# Crystals that contain tin: calculated longitudinal speed of sound, Poisson's ratio and shear modulus

What follows is a table of 19 crystals that contain tin with their longitudinal speed of sound, Poisson's ratio and shear modulus, each value calculated with PBEsol in GPAW.

```
crystal             structure  longitudinal speed of sound (km/s)  Poisson's ratio  shear modulus (GPa)
ZrTi3Ni4Sn4             P-43m                                5.63             0.27                76.01
ZrPtSn           half-Heusler                                4.75             0.30                68.85
Si3Ge3SnC                  Cm                                6.05             0.24                58.09
MgSnN2                   P3m1                                6.27             0.30                57.37
Si9GeSn2                 P31m                                6.38             0.25                46.70
Si2Ge3Sn                   Cm                                5.36             0.23                46.58
Ti2SnPbO6                I4mm                                4.36             0.27                39.83
SiSn              zinc blende                                5.00             0.24                38.40
Zn2GeSnAs4                I-4                                4.53             0.27                35.34
SnPb2S3                 P-3m1                                3.85             0.26                33.19
Sn6SeS5                 P-3m1                                4.35             0.27                32.89
SnPb2Te2S               P-3m1                                3.42             0.25                29.46
PtSn2                fluorite                                3.65             0.38                26.91
Ca3SnTe4                Pm-3m                                3.86             0.26                24.03
SnS                      Pnma                                3.61             0.24                23.95
GeSnTeSe                 Pmm2                                3.50             0.27                23.15
SnP                     P-3m1                                3.82             0.34                17.42
Ge2SnO6                    C2                                3.23             0.29                13.73
CsSnI3       cubic perovskite                                2.56             0.30                 8.37
```

The longitudinal speed of sound and the shear modulus broadly go together here, so that a higher longitudinal speed of sound usually comes with a higher shear modulus. An example that does not follow the pattern is SnP, whose longitudinal speed of sound of 3.82 km/s exceeds the 3.42 km/s of SnPb2Te2S, while the shear modulus of SnP (17.42 GPa) is lower than that of SnPb2Te2S (29.46 GPa).